Calculated band gaps for crystals that contain titanium

The table below gives the band gaps of 13 crystals that contain titanium, calculated with HSE03 in the unnamed code. The geometries used here are not relaxed with the same method as the properties. They come from an earlier relaxation with LDA. Unlike the other columns, the mean atomic mass is taken from the formula rather than from the calculations.

| crystal | structure | mean atomic mass (u) | band gap (eV) |
|---|---|---|---|
| LiTiPO5 | Pnma | 21 | 4.9 |
| Ti2O3 | R-3c | 29 | 0.0 |
| ZrTi3O8 | Cmmm | 30 | 3.3 |
| CaTiSeO2 | Pmm2 | 40 | 2.4 |
| BaSrTi2O6 | R3m | 42 | 3.3 |
| Sr2TiSnO6 | Fm-3m | 44 | 4.8 |
| BaSrTiSnO6 | F-43m | 49 | 4.7 |
| TiSnS4 | I-4 | 49 | 1.6 |
| SrTiSeO2 | Pmm2 | 49 | 2.1 |
| Ba2ZrTiO6 | P4mm | 51 | 3.8 |
| Ba2TiSnO6 | Fm-3m | 54 | 4.6 |
| TiSnSeO2 | Pmm2 | 56 | 0.0 |
| SrTiSnPbO6 | Pmm2 | 56 | 3.9 |

The 3 crystals that contain selenium have a mean band gap of 1.5 eV, against 3.5 eV for the rest. In this table the band gap and the mean atomic mass vary without any obvious connection to one another.